All values in the table are calculated results: the ionisation energy and band gap of 14 films with (11-20) faces, obtained with PBE in VASP 6.6.1. The geometries were relaxed first, using LDA, and then kept fixed for these calculations.

```
crystal          crystal structure    film  ionisation energy (eV)  band gap (eV)
NaCNO(11-20)                   R3m   6.9 Å                    6.17            4.6
Al2InSb3(11-20)               P3m1   8.8 Å                    4.74            0.7
YScAlN3(11-20)                P3m1   9.5 Å                    3.10            0.9
YSc2AlN4(11-20)                R3m   7.9 Å                    3.15            0.6
Al2CO(11-20)                 P-6m2   6.9 Å                    5.21            2.4
MgGeO3(11-20)                  R-3   9.8 Å                    6.91            2.8
Y3C2Br(11-20)                P-3m1   7.2 Å                    2.57            0.4
CdHgSeS(11-20)                P3m1   6.3 Å                    5.69            1.6
AlIn2Sb3(11-20)               P3m1   9.0 Å                    4.63            0.7
NaAlSeS(11-20)                 R3m  16.2 Å                    4.87            1.9
AlBAs2(11-20)                  R3m   5.5 Å                    4.26            0.5
MgSnTeS(11-20)                 R3m  10.1 Å                    4.42            0.6
NaNbO3(11-20)                  R3c  10.8 Å                    6.52            2.7
MgSnSeS(11-20)                 R3m   3.9 Å                    5.17            2.3
```

The band gap ranges from 0.4 eV for Y3C2Br(11-20) up to 4.6 eV for NaCNO(11-20). When we compare the band gap with the ionisation energy, we see that a larger band gap usually comes with a higher ionisation energy. This does not hold for YScAlN3(11-20) and MgSnTeS(11-20), though: the band gap of YScAlN3(11-20) is larger (0.9 eV compared with 0.6 eV), yet its ionisation energy is lower than that of MgSnTeS(11-20) (3.10 eV compared with 4.42 eV). On average, the band gap is 3.1 eV for the 4 crystals that contain oxygen and 1.0 eV for the rest.